Worked example: elastic constant C44, c-axis thermal expansion coefficient at 300 K and entropy at 298 K of crystals of three elements

Here 9 crystals of three elements are compared by their elastic constant C44, c-axis thermal expansion coefficient at 300 K and entropy at 298 K, each value calculated with PET-OMAD-S as implemented in UPET 0.3.1.

| crystal | structure | C44 (GPa) | c-axis thermal expansion coefficient at 300 K (×10⁻⁶/K) | entropy at 298 K (J/(K·mol of atoms)) |
|---|---|---|---|---|
| SrHgO2 | R-3m | 6.27 | 2.2 | 31.3 |
| BaICl | P4/nmm | 10.88 | 19.7 | 48.2 |
| KLiSe | P4/nmm | 13.68 | 39.2 | 34.6 |
| CaHgO2 | R-3m | 14.36 | 3.1 | 26.8 |
| Cd3SnS4 | P4/mmm | 25.00 | 17.7 | 39.1 |
| Ca2NCl | R-3m | 36.90 | 16.2 | 25.5 |
| AlGa3P4 | R3m | 38.66 | 5.4 | 25.4 |
| ZnBeS2 | R3m | 39.77 | 5.3 | 22.1 |
| LiCoO2 | R-3m | 50.83 | 18.9 | 13.3 |

If the rows are compared pairwise, the one with the higher elastic constant C44 usually has the lower entropy at 298 K. Compare Cd3SnS4 with SrHgO2. With 25.00 GPa against 6.27 GPa, Cd3SnS4 has the higher elastic constant C44, and still its entropy at 298 K is higher: 39.1 J/(K·mol of atoms) against 31.3 J/(K·mol of atoms). Reading down the column, LiCoO2 has the highest elastic constant C44, 50.83 GPa, and SrHgO2 the lowest, 6.27 GPa.